Table of band gaps for crystals that contain arsenic

For 8 crystals that contain arsenic, band gaps were calculated with vdW-DF2 using SIESTA and are tabulated below. Before these calculations, each structure was relaxed with PBE. Mean atomic masses follow from the formulas, not from the calculations.

| crystal | band gap (eV) | mean atomic mass (u) |
|---|---|---|
| GaNi2As (Pmn2_1) | 0.000 | 65.5 |
| Ga2SbAs (P3m1) | 0.000 | 84.0 |
| Al2Ga2BiAs3 (Pm) | 0.000 | 78.4 |
| AlIn5As4P2 (Pm) | 0.000 | 80.2 |
| Ga5As2P3 (R3m) | 0.681 | 59.1 |
| Al3BSbAs2P (Amm2) | 1.188 | 49.3 |
| Al5As3P2 (R3m) | 1.658 | 42.2 |
| Zn3As2O8 (C2/c) | 2.248 | 36.5 |

Mean band gap: 0.170 eV for the 4 crystals that contain gallium, 1.274 eV for the rest. On the whole, the mean atomic mass is lower where the band gap is larger.

The calculations leave open whether every crystal here can be made. Some exist only on paper.